# Table of densities of states near the Fermi level for crystals that contain copper

The densities of states near the Fermi level given here for 10 crystals that contain copper came from BLYP calculations run in SIESTA. The structures used here had first been relaxed with PBE. Mean atomic masses were taken from the formulas, not from the calculations.

| crystal | structure | DOS within 0.2 eV of the Fermi level (states/eV per atom) | mean atomic mass (u) |
|---|---|---|---|
| CrCuF4 | Cmmm | 0.3 | 32 |
| ZnCuO2 | Cm | 0.8 | 40 |
| Zn4CuO5 | R3m | 0.4 | 41 |
| Sr2CuO3 | Immm | 0.1 | 48 |
| TiCu | P4/nmm | 0.6 | 56 |
| Ni3Cu | Cmmm | 1.3 | 60 |
| Ni3Cu | R-3m | 1.4 | 60 |
| Al3NiCuIr | P4mm | 0.3 | 66 |
| NiCu2Sn | Cmcm | 0.5 | 76 |
| CuAu2Pt3 | C2/m | 0.5 | 174 |

Ni3Cu (R-3m) came out with the highest density of states near the Fermi level (1.4 states/eV per atom), while Sr2CuO3 had the lowest (0.1 states/eV per atom). The table showed no evident trend linking the density of states near the Fermi level to the mean atomic mass. The mean density of states near the Fermi level was 0.9 states/eV per atom for the 4 crystals that contain nickel and 0.5 states/eV per atom for the rest.